# Results for crystals of three elements: minimum direct gaps

The table lists the minimum direct gaps of 8 crystals of three elements, calculated with WC in FLEUR MaX-R8.1. The geometries had been relaxed with a different method, r2SCAN, prior to these calculations. The mean atomic mass followed from the formula and was not part of the calculated results.

| crystal | structure | minimum direct gap (eV) | mean atomic mass (u) |
|---|---|---|---|
| Sn2PbTe3 | P-3m1 | 0.20 | 137.9 |
| GaIn3N4 | R-3m | 0.31 | 58.8 |
| Ga4AsP3 | P-43m | 1.16 | 55.8 |
| CdPb2S3 | Immm | 1.16 | 103.8 |
| ScNiSb | half-Heusler | 1.25 | 75.1 |
| ZnGeP2 | I-42d | 1.27 | 50.0 |
| MgZn2O3 | P-3m1 | 1.88 | 33.8 |
| LaCuO2 | P6_3/mmc | 2.44 | 58.6 |

LaCuO2 had the largest minimum direct gap in the table (2.44 eV), and Sn2PbTe3 had the smallest minimum direct gap (0.20 eV). Mean atomic mass and minimum direct gap tended to move in opposite directions: where the mean atomic mass was higher, the minimum direct gap was mostly smaller.

One exception was LaCuO2: its mean atomic mass was higher than that of ZnGeP2 (58.6 u against 50.0 u), yet its minimum direct gap was larger (2.44 eV against 1.27 eV). The mean atomic mass of GaIn3N4 (58.8 u) was close to that of LaCuO2 (58.6 u). Their minimum direct gap, however, was clearly different, at 0.31 eV and 2.44 eV.